### Calculated values for point defects in crystals that contain ruthenium, change in volume per atom, density of states near the Fermi level and distance to the site's neighbours

Using PBEsol in VASP, we computed the change in volume per atom, density of states near the Fermi level and distance to the site's neighbours of 9 point defects in crystals that contain ruthenium. The table summarizes what came out.

```
crystal  crystal structure                                              defect  change in volume (%)  DOS within 0.4 eV of the Fermi level (states/eV per atom)  mean distance to neighbours (Å)
TiRuO4                Cmmm                                               25% N                  3.77                                                        0.3                            2.006
Ir5Ru3                Amm2                                            16.7% Cu                 −0.62                                                        1.0                            2.691
IrRu5                P-6m2                                               5% Ag                  0.86                                                        0.9                            2.699
Al4RuMo               Cmmm                          Ga-doped, cell of 36 atoms                 −0.01                                                        0.8                            2.846
Al2NiRu             P4/mmm                                            12.5% Fe                 −0.17                                                        0.5                            2.686
CoRuSi2             P4/mmm                          Ge-doped, cell of 32 atoms                  0.83                                                        0.5                            2.675
Ru7B3               P6_3mc                                             8.33% C                 −0.07                                                        0.9                            2.103
RuB2                  Pmmn                           P-doped, cell of 24 atoms                  3.67                                                        0.3                            2.034
Ru                     hcp  4.17% Cu, +1.6% biaxial strain in the (0001) plane                 −0.23                                                        0.9                            2.686
```

In most rows, a larger change in volume per atom is paired with a lower density of states near the Fermi level. Treat this as a tendency, not a rule. IrRu5 with 5% Ag and Al2NiRu with 12.5% Fe go against this tendency. The change in volume per atom of IrRu5 with 5% Ag (0.86 %) is larger than that of Al2NiRu with 12.5% Fe (−0.17 %), yet its density of states near the Fermi level (0.9 states/eV per atom) is higher than the density of states near the Fermi level of Al2NiRu with 12.5% Fe (0.5 states/eV per atom). Of the crystals listed, TiRuO4 with 25% N has the largest change in volume per atom (3.77 %) and Ir5Ru3 with 16.7% Cu has the smallest change in volume per atom (−0.62 %).